# A survey of Fermi velocity, maximum atomic spin moment, degree of spin polarisation near the Fermi level and density in crystals of space group P4/mmm

Below, 8 crystals of space group P4/mmm are compared by their Fermi velocity, maximum atomic spin moment, degree of spin polarisation near the Fermi level and density, each calculated with optB86b-vdW as implemented in VASP.

```
crystal  mean Fermi velocity (×10⁵ m/s)  max. spin moment of an atom (μB)  degree of spin polarisation (%)  density (g/cm³)
TiCrN2                            5.145                             2.352                             9.08              5.8
VGe2Pb                            4.300                             1.549                             3.50              7.0
Nb2CoRu                           2.779                             1.208                             8.62              9.5
Co2NiSn                           1.493                             1.007                            76.69              9.7
TaCrC2                            3.163                             2.067                            44.53             10.4
TaCrN2                            6.218                             2.401                             3.95             11.0
Fe2PdPt                           4.134                             2.851                            50.68             12.7
Ta2CoRu                           2.774                             0.846                            13.96             14.5
```

At one end of the range sits Fe2PdPt, with a maximum atomic spin moment of 2.851 μB. At the other end is Ta2CoRu, with 0.846 μB. There is a general trend for the maximum atomic spin moment to be larger where the Fermi velocity is higher. TiCrN2 does not fit this tendency: its Fermi velocity is higher than that of Fe2PdPt (5.145 ×10⁵ m/s against 4.134 ×10⁵ m/s), yet its maximum atomic spin moment is smaller (2.352 μB against 2.851 μB). The mean maximum atomic spin moment is 1.020 μB among the 3 crystals that contain cobalt and 2.244 μB among the rest.